Density of states near the Fermi level, change in volume per atom and distance to the site's neighbours in point defects in crystals that contain nitrogen

For 11 point defects in crystals that contain nitrogen, the density of states near the Fermi level, change in volume per atom and distance to the site's neighbours given below were calculated with PBEsol using the unnamed code.

```
crystal,crystal structure,defect,DOS within 0.4 eV of the Fermi level (states/eV per atom),change in volume (%),mean distance to neighbours (Å)
Ti2N,rutile,6.25% V,0.507,-0.962,2.0112
TaMoN2,P-6,11.1% Nb,0.496,-0.023,2.1535
Ti2GaN,P6_3/mmc,25% C,0.418,1.404,2.0779
ZrTi2Cr2N5,R3m,6.67% C,0.453,0.584,2.1631
Hf4Ti3N7,R-3m,14.3% O,0.382,0.250,2.2481
ZrHfN2,Pm,8.33% C,0.295,0.623,2.2581
TiTa2Nb2N5,C2/m,10% O,0.361,0.638,2.3224
B7P2N5,R3m,25% Te,0.095,6.310,2.6254
Hf3Nb5N8,Pmm2,"C-doped, cell of 32 atoms",0.325,0.318,2.2111
NbN,WC type,"Y-doped, cell of 36 atoms",0.264,1.388,2.3179
HfTaN2,Amm2,8.33% Zr,0.322,0.117,2.2486
```

Ti2N with 6.25% V has the highest density of states near the Fermi level in the table, at 0.507 states/eV per atom, and B7P2N5 with 25% Te the lowest, at 0.095 states/eV per atom. A higher density of states near the Fermi level tends to go with a smaller distance to the site's neighbours. Although the density of states near the Fermi level of TiTa2Nb2N5 with 10% O is higher than that of ZrHfN2 with 8.33% C (0.361 states/eV per atom against 0.295 states/eV per atom), its distance to the site's neighbours is larger (2.3224 Å against 2.2581 Å). Crystals that contain titanium, 5 in number, average a density of states near the Fermi level of 0.424 states/eV per atom, the others 0.299 states/eV per atom.